# Band gaps for a set of crystals of space group R3m that contain sulfur

Listed: band gaps of 7 crystals of space group R3m that contain sulfur, computed with WC in GPAW. Structures were relaxed beforehand with PBEsol, not with the method used here. Mean atomic masses are taken from the formulas, not from the calculations.

```
crystal  mean atomic mass (u)  band gap (eV)
ScCdSbS                    78          0.264
B2CS                       16          0.801
ZnHgSeS                    94          0.202
Cd2SeS                     84          0.558
TlCdSbS                   118          0.000
MnCdS2                     58          0.230
InCdSbS                    95          0.000
```

A tendency is seen: as the mean atomic mass rises, the band gap mostly falls. The trend is not followed by Cd2SeS and MnCdS2. The mean atomic mass of Cd2SeS is higher (84 u, against 58 u for MnCdS2), while the band gap of Cd2SeS, at 0.558 eV, is larger than the 0.230 eV of MnCdS2. The 3 crystals that contain antimony have a mean band gap of 0.088 eV, the others a mean of 0.448 eV. With WC, calculated band gaps usually fall below measured values.